### A table of Fermi velocity and density of states near the Fermi level for crystals of two elements

We calculated the Fermi velocity and density of states near the Fermi level of 11 crystals of two elements with PBE+SOC, using VASP 6.6.1, and collected the results in the table below. All structures had been relaxed with PBEsol before these calculations. Unlike the other columns, the mean atomic mass needs no calculation. The formula gives it.

```
crystal,mean Fermi velocity (×10⁵ m/s),mean atomic mass (u),DOS within 0.2 eV of the Fermi level (states/eV per atom)
CuPt (I4_1/amd),2.46,129,0.68
ZrHf3 (Pmm2),3.21,157,0.82
ScPd3 (Cu3Au type),3.69,91,0.65
TiW2 (I4/mmm),4.48,139,0.89
VW3 (Cmmm),5.87,151,0.46
TiN (rock salt),7.24,31,0.41
LaPd3 (Cu3Au type),7.52,115,0.24
NbW2 (I4/mmm),7.91,154,0.40
ZrN (rock salt),10.20,53,0.33
HfN (rock salt),10.75,96,0.30
SiGe2 (I4/mmm),11.98,58,0.43
```

On the whole, the density of states near the Fermi level drops as the Fermi velocity rises, though not in every case. SiGe2 and LaPd3 are an exception. SiGe2 has a higher Fermi velocity than LaPd3 (11.98 ×10⁵ m/s and 7.52 ×10⁵ m/s), but a higher density of states near the Fermi level (0.43 states/eV per atom and 0.24 states/eV per atom). The 3 crystals that contain nitrogen have a mean Fermi velocity of 9.40 ×10⁵ m/s, the rest one of 5.89 ×10⁵ m/s. Swapping one element for the next one down its group raises the Fermi velocity each time: TiN 7.24 ×10⁵ m/s, ZrN 10.20 ×10⁵ m/s, HfN 10.75 ×10⁵ m/s. SiGe2 has the highest Fermi velocity in the table, at 11.98 ×10⁵ m/s. CuPt has the lowest Fermi velocity, at 2.46 ×10⁵ m/s.